## Elastic constant C13, formation energy, minimum optical phonon frequency and effective hole mass in crystals of three elements, computed values

Below are 6 crystals of three elements. We calculated their elastic constant C13, formation energy, minimum optical phonon frequency and effective hole mass with r2SCAN+rVV10, using VASP.

| crystal | structure | C13 (GPa) | formation energy (eV/atom) | min. optical phonon at Γ (cm⁻¹) | hole mass (mₑ) |
|---|---|---|---|---|---|
| HfSeS | P3m1 | 9 | -1.7196 | 116 | 0.324 |
| HfSnS4 | P-3m1 | 10 | -1.2333 | 24 | 0.922 |
| WMoO4 | P-6m2 | 14 | -2.0915 | 30 | 0.489 |
| NiH2O2 | P-3m1 | 35 | -1.1472 | 332 | 1.261 |
| TiSiC2 | P-4m2 | 138 | -0.1835 | 278 | 1.224 |
| ZrGeO4 | I-4m2 | 151 | -2.7307 | 165 | 4.594 |

- Compare the effective hole mass and elastic constant C13 columns. Mostly, where the effective hole mass is larger, the elastic constant C13 is higher too.
- Not all crystals follow it. HfSnS4 has a larger effective hole mass than WMoO4, 0.922 mₑ versus 0.489 mₑ. Its elastic constant C13, however, is lower: 10 GPa versus 14 GPa.
- HfSeS has the lowest elastic constant C13 of all entries. ZrGeO4 has the highest elastic constant C13.